# Debye temperature and formation energy in a set of crystals of space group R3m

I calculated the Debye temperature and formation energy of 10 crystals of space group R3m with SevenNet-0+D3(BJ) in SevenNet and list the results in the table below.

```
crystal,elastic Debye temperature (K),formation energy (eV/atom)
Sc2Sb2Te5Se,163,-0.75
AlHgAsSe,195,-0.32
Mg2Zn3Cd2Se7,205,-0.79
In5As4P,215,-0.17
MgCdS2,262,-1.09
Ga5As4P,274,-0.33
AlGa4As5,278,-0.34
Al4GaSb2P3,288,-0.30
KNbO3,366,-2.54
Al5As4P,372,-0.46
```

At the upper end of the Debye temperature values lies Al5As4P with 372 K. At the lower end lies Sc2Sb2Te5Se with 163 K. Sorting the crystals by Debye temperature reveals no clear pattern in the formation energy. Although the Debye temperature of KNbO3 (366 K) is close to that of Al5As4P (372 K), their formation energies differ markedly, at -2.54 eV/atom and -0.46 eV/atom. Down the group, the Debye temperature drops at each step: Al5As4P 372 K, Ga5As4P 274 K, In5As4P 215 K.